### Calculated density, lattice parameter c, electronic permittivity and band gap for crystals of space group Cm that contain phosphorus

Calculations with r2SCAN in the unnamed plane-wave code give the density, lattice parameter c, electronic permittivity and band gap shown here. The set holds 7 crystals of space group Cm that contain phosphorus.

```
crystal,density (g/cm³),c (Å),electronic relative permittivity,band gap (eV)
Al4AsP3,2.712,6.77,7.54,1.81
Al3GaAsP3,3.142,6.76,8.07,1.85
B4AsP3,3.605,5.60,8.82,1.22
GaBP2,3.812,5.80,9.72,1.21
AlGa3AsP3,4.009,6.75,9.21,1.76
Ga4AsP3,4.449,6.74,9.83,1.77
B4As3P,4.718,5.75,9.05,1.24
```

As a rule, a higher density goes with a higher electronic permittivity. Some crystals may not follow it. Not every crystal fits. B4As3P has a higher density than GaBP2 (4.718 g/cm³ against 3.812 g/cm³), but a lower electronic permittivity (9.05 against 9.72). The 3 crystals that contain aluminium have a mean electronic permittivity of 8.27. The others average 9.36.